The following table gives the band gaps for 11 crystals that contain tin. These values come from PBEsol calculations carried out in ABINIT. Structural relaxation had been carried out with PBE before the present calculations. Mean atomic masses are obtained from the formula and are not results of the calculations.

```
crystal             band gap (eV)  mean atomic mass (u)
SrSn3 (Cu3Au type)            0.0                   111
Cs2SnI3Cl3 (Fmm2)             0.8                    97
ZnFeNiSn (P4mm)               0.0                    75
ZnSnS2 (P4/mmm)               0.0                    62
Si5GeSn2 (R3m)                0.0                    56
ZrHfSnO6 (P3m1)               2.4                    54
Sc3SnC (Pm-3m)                0.0                    53
HfSiSnO6 (P2)                 3.4                    47
Sr2TiSnO6 (I4/m)              2.8                    44
SiSnC2 (P-4m2)                1.0                    43
SnCO4 (I-4)                   2.5                    32
```

ZrHfSnO6 and Sc3SnC have nearly the same mean atomic mass (54 u and 53 u) but clearly different values of the band gap (2.4 eV and 0.0 eV). A higher mean atomic mass is, in most cases, accompanied by a smaller band gap. The trend does not hold for Cs2SnI3Cl3 and Si5GeSn2. Although the mean atomic mass of Cs2SnI3Cl3 is higher (97 u compared with 56 u), its band gap is larger, at 0.8 eV against 0.0 eV. A further exception involves HfSiSnO6 and SiSnC2: HfSiSnO6 has the higher mean atomic mass (47 u against 43 u for SiSnC2), while its band gap (3.4 eV) is larger than that of SiSnC2 (1.0 eV). The mean band gap is 2.8 eV among the 4 crystals that contain oxygen and 0.3 eV among the rest.